**A table of crystals of space group I4_1md: maximum atomic spin moment and volume per atom**

Using PBE in Quantum ESPRESSO, we calculated the maximum atomic spin moment and volume per atom of 6 crystals of space group I4_1md, and the results are collected in the table below.

```
crystal  max. spin moment of an atom (μB)  volume per atom (Å³)
TiSiN                                0.31                11.414
HfVO4                                0.82                11.381
FeMoB2                               1.72                 9.361
MnMoB2                               1.83                 9.455
NbMnN                                2.02                11.685
NbCrO4                               2.33                11.066
```

Plotting the volume per atom against the maximum atomic spin moment for these crystals would give a scatter with no clear trend. No crystal in the table has a maximum atomic spin moment above that of NbCrO4, which comes to 2.33 μB, and none falls below that of TiSiN, at 0.31 μB.